**Calculated density of states near the Fermi level and net spin moment per atom for a set of crystals of space group P2_1/m**

The following table presents the density of states near the Fermi level and net spin moment per atom of 7 crystals of space group P2_1/m, as calculated with PBEsol using FLEUR. The mean atomic mass given in the table is not a result of the calculations. It follows directly from the chemical formula.

\begin{tabular}{lrrr}
\hline
crystal & DOS within 0.2 eV of the Fermi level (states/eV per atom) & net moment per atom (μB) & mean atomic mass (u) \\
\hline
Co2NiIr & 1.3 & 0.95 & 92.19 \\
MnFeB2 & 0.5 & 0.77 & 33.10 \\
FeCo2Pd & 1.1 & 1.57 & 70.03 \\
CoNiRu & 1.4 & 0.47 & 72.90 \\
Co2NiPd & 1.0 & 1.09 & 70.74 \\
FeCo & 0.9 & 2.16 & 57.39 \\
FeCoB2 & 0.5 & 0.00 & 34.10 \\
\hline
\end{tabular}

The mean atomic mass and the density of states near the Fermi level vary largely in the same direction: a higher mean atomic mass usually coincides with a higher density of states near the Fermi level. One deviation concerns Co2NiIr and CoNiRu. The mean atomic mass is higher for Co2NiIr, at 92.19 u against 72.90 u, but the density of states near the Fermi level of Co2NiIr, 1.3 states/eV per atom, is lower than that of CoNiRu, 1.4 states/eV per atom. The 3 crystals that contain nickel have a mean density of states near the Fermi level of 1.2 states/eV per atom, while the remaining crystals have a mean of 0.8 states/eV per atom.